The values below are calculated with PET-MAD-S 1.6 in UPET 0.3.1 and cover the mean nearest-neighbour distance and surface energy of 11 films with (11-20) faces.

```
crystal           crystal structure    film  mean nearest-neighbour distance (Å)  surface energy (J/m²)
AlGaPN(11-20)                  P3m1   3.5 Å                                1.913                   0.37
GaInN2(11-20)                  P3m1  10.1 Å                                1.959                   1.39
InN(11-20)                 wurtzite   5.3 Å                                2.086                   1.54
TaMoC2(11-20)                 P-6m2   7.4 Å                                2.113                   3.27
ZnS(11-20)                      R3m   7.7 Å                                2.267                   0.52
AlGa2P3(11-20)                 P3m1   7.8 Å                                2.331                   0.92
Al4AsP3(11-20)                  R3m   7.9 Å                                2.343                   0.94
Al2AsP(11-20)                  P3m1   5.9 Å                                2.355                   0.86
Al4SbAsP2(11-20)                R3m   8.1 Å                                2.402                   0.74
Ga3SbAs2(11-20)                P3m1   4.2 Å                                2.446                   0.49
AlAg(11-20)                 WC type   8.8 Å                                2.718                   1.04
```

The surface energy and the mean nearest-neighbour distance show no clear relation in this table. Of all crystals listed, AlAg(11-20) shows the largest mean nearest-neighbour distance, at 2.718 Å, while AlGaPN(11-20) shows the smallest, at 1.913 Å.